# Results on work function and density of states near the Fermi level for films with (110) faces

Listed here are 9 films with (110) faces with their work function and density of states near the Fermi level, each obtained from a revPBE calculation in GPAW. Before these calculations, all structures were relaxed with PBE.

\begin{tabular}{lrrrr}
\hline
crystal & crystal structure & film & work function (eV) & DOS within 0.2 eV of the Fermi level (states/eV per atom) \\
\hline
YAu(110) & CsCl type & 7.6 Å & 3.1 & 0.84 \\
NbC(110) & zinc blende & 3.4 Å & 4.1 & 1.01 \\
WMo6(110) & C2/m & 8.7 Å & 4.2 & 0.95 \\
WSiGe(110) & I4mm & 11.6 Å & 4.2 & 0.62 \\
TiRu(110) & CsCl type & 10.9 Å & 4.3 & 0.69 \\
Nb(110) & bcc & 7.0 Å & 4.4 & 1.39 \\
ZnPt(110) & P4/mmm & 14.2 Å & 4.5 & 0.29 \\
LiGaCuPTe(110) & – & 10 Å, Cu at the surface & 4.8 & 0.28 \\
Co2NiIr(110) & Pmmm & 8.4 Å & 5.0 & 1.54 \\
\hline
\end{tabular}

The largest work function in the table belongs to Co2NiIr(110), at 5.0 eV, and the smallest to YAu(110), at 3.1 eV. In this table, work function and density of states near the Fermi level show no clear relation to each other.